Lattice parameter c and mean nearest-neighbour distance for a set of crystals of the NiAs type that contain selenium

The table lists lattice parameter c and mean nearest-neighbour distance for 10 crystals of the NiAs type that contain selenium, calculated with rev-vdW-DF2 in VASP. Unlike the other columns, the mean atomic mass is fixed by the formula alone.

```
crystal	c (Å)	mean atomic mass (u)	mean nearest-neighbour distance (Å)
PbSe	7.5816	143.09	3.1026
SnSe	7.5344	98.84	3.0338
GeSe	6.9533	75.80	2.8466
TiSe	6.7945	63.42	2.5962
GaSe	6.7514	74.35	2.7713
CdSe	6.6716	95.69	2.8627
ScSe	6.6262	61.96	2.7367
BeSe	5.5560	43.99	2.4573
NiSe	5.1972	68.83	2.4926
FeSe	4.9653	67.41	2.4954
```

Crystals with a larger mean nearest-neighbour distance tend to have a larger lattice parameter c. The tendency fails for CdSe compared with TiSe. Its mean nearest-neighbour distance is larger (2.8627 Å against 2.5962 Å), but its lattice parameter c is smaller (6.6716 Å against 6.7945 Å). Likewise, FeSe has a larger mean nearest-neighbour distance than BeSe (2.4954 Å vs. 2.4573 Å), while its lattice parameter c is smaller (4.9653 Å vs. 5.5560 Å).